### Calculated minimum direct gaps of crystals that contain indium

Here we list 8 crystals that contain indium together with their minimum direct gaps. The values are results of LAK calculations that we run in VASP 6.6.1. A relaxation with r2SCAN+D3(BJ) provides the crystal structures for these calculations. The mean atomic mass needs no calculation, since the formula fixes it.

| crystal | structure | minimum direct gap (eV) | mean atomic mass (u) |
|---|---|---|---|
| Ga3In5Se8 | P3m1 | 1.23 | 88.44 |
| GaInS3 | Cmc2_1 | 2.86 | 56.14 |
| In8Te3Se3S2 | Pm | 1.00 | 100.15 |
| InSbTe2Se | R3m | 0.57 | 114.15 |
| GaInSe2 | R3m | 1.25 | 85.62 |
| In4Se3S | P3m1 | 1.28 | 91.03 |
| InBr3 | C2/m | 3.48 | 88.63 |
| InB3N4 | Imm2 | 0.77 | 25.41 |

Across the table, mean atomic mass and minimum direct gap vary without a clear pattern between them. The minimum direct gap ranges from 0.57 eV for InSbTe2Se to 3.48 eV for InBr3.

The mean atomic mass of Ga3In5Se8 (88.44 u) is close to that of InBr3 (88.63 u), while their minimum direct gaps differ clearly: 1.23 eV against 3.48 eV. For the 5 crystals that contain selenium, the mean minimum direct gap is 1.07 eV. For all others it is 2.37 eV.